### Calculated effective hole mass and minimum direct gap of crystals of four elements

The table lists 12 crystals of four elements with their effective hole mass and minimum direct gap. All values were calculated with r2SCAN in VASP.

| crystal | hole mass (mₑ) | minimum direct gap (eV) |
|---|---|---|
| Zn6Te3Se2S (P3m1) | 0.301 | 0.9 |
| MgZnHgS3 (P3m1) | 0.446 | 1.3 |
| ZrHf2SnSe8 (I-42m) | 0.492 | 1.1 |
| Sc4AlInN6 (C2/m) | 0.516 | 2.1 |
| SrZrAl2O6 (I-42m) | 1.009 | 3.2 |
| Sc3Al3Ga2As8 (Cmm2) | 1.181 | 1.0 |
| K6NbAsSe8 (R3) | 1.307 | 1.8 |
| HfTi2SiO8 (Immm) | 1.744 | 2.3 |
| Lu2TaNbO8 (C2) | 1.799 | 4.3 |
| ZrHf2TiO8 (Cmmm) | 2.057 | 3.0 |
| Lu2TaNbO8 (Immm) | 2.330 | 2.8 |
| Al2Ga2SiO8 (Cm) | 3.726 | 4.2 |

Crystals with a larger minimum direct gap mostly have a larger effective hole mass as well. SrZrAl2O6 and HfTi2SiO8 break the tendency. With 3.2 eV, SrZrAl2O6 has a larger minimum direct gap than HfTi2SiO8, which has 2.3 eV. Yet the effective hole mass of SrZrAl2O6, 1.009 mₑ, is smaller than that of HfTi2SiO8, 1.744 mₑ.

MgZnHgS3 and Sc3Al3Ga2As8 form one more exception. The minimum direct gap is larger for MgZnHgS3 (1.3 eV) than for Sc3Al3Ga2As8 (1.0 eV). The effective hole mass, however, is smaller for MgZnHgS3. It is 0.446 mₑ, compared with 1.181 mₑ for Sc3Al3Ga2As8. Of the crystals in the table, 6 contain oxygen. They average 3.3 eV in minimum direct gap. The remaining crystals average 1.4 eV. Of all crystals in the table, Lu2TaNbO8 (C2) has the largest minimum direct gap and Zn6Te3Se2S the smallest.